Lattice parameter a and density of crystals of space group P4/mmm

For 8 crystals of space group P4/mmm I computed the lattice parameter a and density using HSEsol as implemented in the unnamed plane-wave code. The values are collected below. Mean atomic masses follow from the formulas and are given here only for comparison.

| crystal | a (Å) | density (g/cm³) | mean atomic mass (u) |
|---|---|---|---|
| Ti3Co2Cu | 2.9379 | 6.990 | 54.2 |
| GaNi5P | 3.5316 | 8.574 | 56.3 |
| Ca2Ni2O5 | 3.6302 | 4.831 | 30.8 |
| GaPd5P | 3.8537 | 10.513 | 90.4 |
| NiPd2Sn | 3.8713 | 11.219 | 97.6 |
| GaRh5P | 3.8755 | 10.859 | 87.9 |
| CdPbS2 | 4.0054 | 7.023 | 95.9 |
| GaAu5P | 4.2447 | 14.938 | 155.1 |

Crystals with a higher mean atomic mass mostly have a higher density as well, though not without exceptions. An exception I find is CdPbS2, whose mean atomic mass (95.9 u) is higher than that of GaRh5P (87.9 u) while its density (7.023 g/cm³) is lower than that of GaRh5P (10.859 g/cm³).

CdPbS2 has the heavier atoms of the two and is still less dense than GaRh5P. The reason is that its atoms take up more room: 22.683 Å³ per atom against 13.440 Å³. In this set the density is lowest for Ca2Ni2O5 (4.831 g/cm³) and highest for GaAu5P (14.938 g/cm³). For the 4 entries that contain gallium, the mean density comes to 11.221 g/cm³, compared with 7.516 g/cm³ for all others.